The table lists the substitution energy and distance to the site's neighbours of 10 point defects in crystals that contain magnesium. All values were calculated with PBE in VASP 6.6.1.

| crystal | crystal structure | defect | substitution energy (eV) | mean distance to neighbours (Å) |
|---|---|---|---|---|
| MgZn3Cd2O6 | P3m1 | Al-doped, cell of 36 atoms | −3.599 | 1.7953 |
| CaMgF4 | I4_1md | Au-doped, cell of 24 atoms | 9.582 | 2.2993 |
| MgZn2SeS2 | P3m1 | As-doped, +1.5% biaxial strain in the (0001) plane, cell of 24 atoms | 1.994 | 2.4616 |
| MgCu2 | cubic Laves | Ni-doped, cell of 24 atoms | −0.091 | 2.4794 |
| Mg2Ge | antifluorite | As-doped, cell of 24 atoms | −0.470 | 2.8473 |
| MgAgSb | P4/nmm | Si-doped, cell of 24 atoms | 1.004 | 2.8693 |
| Ba2MgB6O12 | R-3 | Na-doped, cell of 42 atoms | 5.218 | 2.8903 |
| MgCd3 | P6_3/mmc | Pb-doped, cell of 24 atoms | 0.385 | 3.2344 |
| SrCa3Mg8 | P3m1 | Y-doped, cell of 36 atoms | 0.204 | 3.6784 |
| CsMgCl3 | P6_3/mmc | Rb-doped, cell of 30 atoms | 0.207 | 3.7749 |

Knowing the distance to the site's neighbours of a crystal in this table says little about its substitution energy.

The defects are neutral. Their energies are for atoms exchanged with the pure elements.